**Crystals of two elements: longitudinal speed of sound, elastic constant C12 and transverse speed of sound**

This page gathers longitudinal speed of sound, elastic constant C12 and transverse speed of sound for 8 crystals of two elements. None of these numbers are measured. They come from EAM calculations run in LAMMPS.

| crystal | structure | longitudinal speed of sound (km/s) | C12 (GPa) | transverse speed of sound (km/s) |
|---|---|---|---|---|
| CoCu8 | I4/mmm | 4.8 | 63.11 | 2.39 |
| Ni2Pd | I4/mmm | 4.7 | 84.17 | 2.33 |
| Ni3Au | R-3m | 3.9 | 103.44 | 1.83 |
| CoMo3 | P4/mmm | 5.9 | 120.86 | 3.19 |
| ZrCo2 | cubic Laves | 5.5 | 129.62 | 2.77 |
| Co3Au | Cu3Au type | 4.5 | 154.65 | 2.08 |
| FePd | WC type | 4.7 | 157.18 | 2.15 |
| Fe3Co2 | I4/mmm | 5.8 | 164.18 | 2.93 |

Sorting by longitudinal speed of sound does not bring any clear order into elastic constant C12 for this set. Among these crystals, Fe3Co2 has the highest elastic constant C12 (164.18 GPa) and CoCu8 the lowest (63.11 GPa).